Table of maximum shift of a host atom, defect formation energy and outward shift of the neighbours for molybdenum vacancies

For 7 molybdenum vacancies, the table gives the maximum shift of a host atom, defect formation energy and outward shift of the neighbours as we calculate them with PBE+D3(BJ), using VASP.

| crystal | crystal structure | defect | max. shift of a host atom (Å) | defect formation energy (eV) | mean outward shift of neighbours (Å) |
|---|---|---|---|---|---|
| TiMo3S8 | P-6m2 | Mo vacancy (site 1 of 2), cell of 35 atoms | 0.1 | 6.974 | 0.05 |
| WMoS4 | R3m | Mo vacancy, cell of 23 atoms | 0.0 | 6.925 | -0.02 |
| MoSeS | Cm | Mo vacancy (site 2 of 3), cell of 26 atoms | 0.2 | 6.736 | -0.02 |
| Mo4SeS7 | Pm | Mo vacancy (site 1 of 4), cell of 23 atoms | 0.5 | 6.066 | -0.02 |
| WMo3Se8 | P-6m2 | Mo vacancy (site 2 of 2), cell of 35 atoms | 0.0 | 5.419 | -0.03 |
| Mo2Se3S | P3m1 | Mo vacancy (next to 6 Se), cell of 23 atoms | 0.1 | 5.189 | -0.08 |
| Mo2TeSe3 | P3m1 | Mo vacancy (next to 3 Se and 3 Te), cell of 23 atoms | 0.1 | 3.797 | -0.09 |

The defect formation energy ranges from 3.797 eV for the Mo vacancy in Mo2TeSe3 to 6.974 eV for the Mo vacancy in TiMo3S8. The defect formation energy tends to rise with the outward shift of the neighbours: where the outward shift of the neighbours is larger, the defect formation energy is mostly higher too.

Each defect is neutral, and its energy counts atoms exchanged with the pure elements.